The effective electron mass, minimum direct gap and mean nearest-neighbour distance of crystals that contain zirconium, calculated

Listed below are 8 crystals that contain zirconium with their effective electron mass, minimum direct gap and mean nearest-neighbour distance. All values were calculated with r2SCAN, using VASP 6.6.1.

| crystal | structure | electron mass (mₑ) | minimum direct gap (eV) | mean nearest-neighbour distance (Å) |
|---|---|---|---|---|
| ZrHfSi2O8 | Immm | 0.60 | 2.2 | 1.85 |
| Zr2NbAlO8 | I-4 | 1.43 | 3.6 | 1.89 |
| Zr3Sn3N8 | R3 | 0.30 | 1.6 | 2.05 |
| ZrHfSn2O6 | Pmm2 | 0.33 | 2.3 | 2.09 |
| KYZr2O6 | P4/mmm | 0.55 | 3.6 | 2.20 |
| Sr6ZrO8 | Fm-3m | 0.53 | 4.3 | 2.35 |
| ZrHf2SnSe8 | I-42m | 0.61 | 1.1 | 2.62 |
| MgZrTlIr | F-43m | 1.06 | 1.3 | 2.88 |

The smallest effective electron mass is that of Zr3Sn3N8, 0.30 mₑ. The largest is that of Zr2NbAlO8, 1.43 mₑ. No clear pattern links the minimum direct gap to the effective electron mass among these crystals. Mean effective electron mass: 0.41 mₑ for the 3 crystals that contain tin, 0.83 mₑ for the rest.